The table below lists 15 films that contain zirconium with their work function and density of states near the Fermi level. All values were calculated with AM05 in SIESTA 5.4.2. All structures used here were first relaxed with PBEsol.

| crystal | crystal structure | film | work function (eV) | DOS within 0.2 eV of the Fermi level (states/eV per atom) |
|---|---|---|---|---|
| Zr4SN4O(001) | – | 8 Å, S at the surface | 4.499 | 0.09 |
| Zr4SeN4O(001) | – | 8 Å, Se at the surface | 4.430 | 0.10 |
| ZrN(110) | rock salt | 9.7 Å | 2.097 | 0.31 |
| Zr2VCN2(010) | Imm2 | 6.7 Å | 2.767 | 0.34 |
| Zr2NbC2N(10-10) | P-3m1 | 8.4 Å | 3.267 | 0.42 |
| Zr2AsN(110) | – | 8 Å, As at the surface | 3.347 | 0.46 |
| Zr3Ta5Al2N5(100) | – | 8 Å, Al at the surface | 3.956 | 0.48 |
| ZrCuSi2(100) | P4/nmm | 7.3 Å | 4.098 | 0.57 |
| ZrWC2(11-20) | P-6m2 | 9.1 Å | 2.910 | 0.59 |
| ZrNbN2(11-20) | P-6m2 | 7.6 Å | 3.229 | 0.64 |
| Zr2AlN(10-10) | P6_3/mmc | 8.4 Å | 3.297 | 0.68 |
| Zr2Si(101) | I4/mcm | 10.3 Å | 2.859 | 0.76 |
| Zr3Ta5Nb2N5(100) | – | 8 Å, Nb at the surface | 3.729 | 0.79 |
| Zr3Hf2Ta5N5(100) | – | 8 Å, Hf at the surface | 3.470 | 0.80 |
| ZrTaN(100) | – | 8 Å, Zr at the surface | 3.313 | 0.81 |

The density of states near the Fermi level ranges from 0.09 states/eV per atom for Zr4SN4O(001) up to 0.81 states/eV per atom for ZrTaN(100). Sorting by work function does not bring any clear order into density of states near the Fermi level for this set. Taking only the 4 crystals that contain tantalum, the mean density of states near the Fermi level comes to 0.72 states/eV per atom. The rest of the table gives 0.45 states/eV per atom.